For 10 crystals of two elements, the table gives the density and mean nearest-neighbour distance as we calculate them with PET-OMat-S, using UPET. The column of mean atomic masses needs no calculation, since the formula fixes it.

```
crystal  structure  density (g/cm³)  mean atomic mass (u)  mean nearest-neighbour distance (Å)
Ge6O         P-31m              6.0                 64.54                               2.3234
PdS         P4_2/m              6.5                 69.24                               2.3465
In2S3           Cc              3.9                 65.16                               2.4614
ZrSi          Cmcm              5.6                 59.65                               2.6010
Al3Rh         R-3m              4.9                 45.96                               2.6228
Cu3Au2        C2/m             13.5                116.92                               2.6350
AlMo          Cmme              6.5                 61.47                               2.6815
TiTe       WC type              6.8                 87.73                               2.8042
Zr5Sn3    P6_3/mcm              7.4                101.53                               2.9199
Mg2Bi       P6/mmm              5.4                 85.86                               3.1230
```

Sorting the rows by density shows that the mean atomic mass mostly grows along with it, so a higher density tends to mean a higher mean atomic mass. AlMo and Mg2Bi go against this tendency. The density of AlMo is higher (6.5 g/cm³ against 5.4 g/cm³), yet its mean atomic mass is lower (61.47 u against 85.86 u). Although the atoms of Mg2Bi are heavier, it is the less dense of the two because they take up more room, with a volume per atom of 26.28 Å³ against 15.78 Å³ for AlMo. The density is highest for Cu3Au2, at 13.5 g/cm³, and lowest for In2S3, at 3.9 g/cm³.